### Calculated maximum shift of a host atom, gap between filled and empty levels and outward shift of the neighbours of point defects in crystals that contain selenium

Calculations with PBEsol, carried out in GPAW, provided the maximum shift of a host atom, gap between filled and empty levels and outward shift of the neighbours of the 9 point defects in crystals that contain selenium given in the table.

| crystal | crystal structure | defect | max. shift of a host atom (Å) | gap between filled and empty levels (eV) | mean outward shift of neighbours (Å) |
|---|---|---|---|---|---|
| GeSe | R3m | Ge vacancy, cell of 31 atoms | 0.12 | 0.000 | 0.0 |
| Sn3Se2S | P-3m1 | Sn vacancy (next to 6 Se), cell of 23 atoms | 0.10 | 0.000 | 0.0 |
| ZnSe2 | Pa-3 | Zn vacancy, cell of 23 atoms | 0.06 | 0.000 | 0.0 |
| Na2Li2TeSe | R3m | Te vacancy, cell of 23 atoms | 0.57 | 0.534 | -0.1 |
| SnPb2Se3 | P-3m1 | Se vacancy (next to 6 Pb), cell of 23 atoms | 0.13 | 0.000 | -0.1 |
| BiSb3Te3Se3 | – | Se vacancy (next to 1 Bi and 5 Sb), sheet, cell of 19 atoms | 0.28 | 0.253 | -0.1 |
| NaGaSe2 | I4/mcm | Se vacancy, cell of 31 atoms | 0.30 | 1.243 | -0.2 |
| Al2GaInSe6 | Pm | Se vacancy (site 2 of 6), cell of 29 atoms | 0.60 | 0.969 | -0.5 |
| ZnIn2Se4 | I-4 | In vacancy (site 1 of 2), cell of 34 atoms | 1.37 | 0.140 | -0.5 |

Where the outward shift of the neighbours is larger, the gap between filled and empty levels is mostly smaller. This trend is not followed by the Te vacancy in Na2Li2TeSe and the In vacancy in ZnIn2Se4. For the Te vacancy in Na2Li2TeSe, the outward shift of the neighbours is -0.1 Å and the gap between filled and empty levels is 0.534 eV, while for the In vacancy in ZnIn2Se4 they are -0.5 Å and 0.140 eV. Thus the outward shift of the neighbours of the Te vacancy in Na2Li2TeSe is larger, but its gap between filled and empty levels is larger.